Maximum atomic spin moment and Fermi velocity of crystals of two elements

For 6 crystals of two elements, we calculated the maximum atomic spin moment and Fermi velocity with LDA, using CP2K. The results are collected in the table below. The mean atomic mass in the table is not a result of the calculations but follows directly from the formula.

<table>
<tr><th>crystal</th><th>max. spin moment of an atom (μB)</th><th>mean atomic mass (u)</th><th>mean Fermi velocity (×10⁵ m/s)</th></tr>
<tr><td>NiCu (P3m1)</td><td>0.436</td><td>61.12</td><td>2.6</td></tr>
<tr><td>CrS2 (CdI2 type)</td><td>2.433</td><td>38.71</td><td>2.8</td></tr>
<tr><td>Mn3Ni (I4/mmm)</td><td>0.000</td><td>55.88</td><td>2.9</td></tr>
<tr><td>VS (rock salt)</td><td>1.408</td><td>41.50</td><td>3.5</td></tr>
<tr><td>CrTe (NiAs type)</td><td>3.720</td><td>89.80</td><td>3.7</td></tr>
<tr><td>NiCl (rock salt)</td><td>0.000</td><td>47.07</td><td>4.6</td></tr>
</table>

Sorting the crystals by Fermi velocity does not bring any clear order into their mean atomic masses.